Calculated values of ionisation energy, band gap and electron affinity for 11 single layers that contain tellurium follow. Method: LDA. Program: PySCF. Structures had been relaxed with PBE+D3(BJ) before these calculations.

```
crystal      ionisation energy (eV)  band gap (eV)  electron affinity (eV)
InTe                          5.317           1.45                    3.87
Bi2Te3                        5.520           0.96                    4.56
Bi4Te4SeS                     5.612           0.90                    4.72
Bi2Te2Se                      5.538           0.87                    4.67
BiSbTeSe2                     5.695           0.82                    4.87
BiSbTe3                       5.326           0.78                    4.55
BiSb3Te6                      5.285           0.78                    4.51
BiSbTe2Se                     5.370           0.73                    4.64
Bi2Sb2Te5Se                   5.337           0.70                    4.64
BiSb3Te4Se2                   5.237           0.69                    4.54
Bi4Te3S3                      5.755           0.43                    5.32
```

In this table, the band gap does not follow the electron affinity in any clear way. Of these crystals, InTe has the largest band gap, at 1.45 eV, and Bi4Te3S3 the smallest band gap, at 0.43 eV.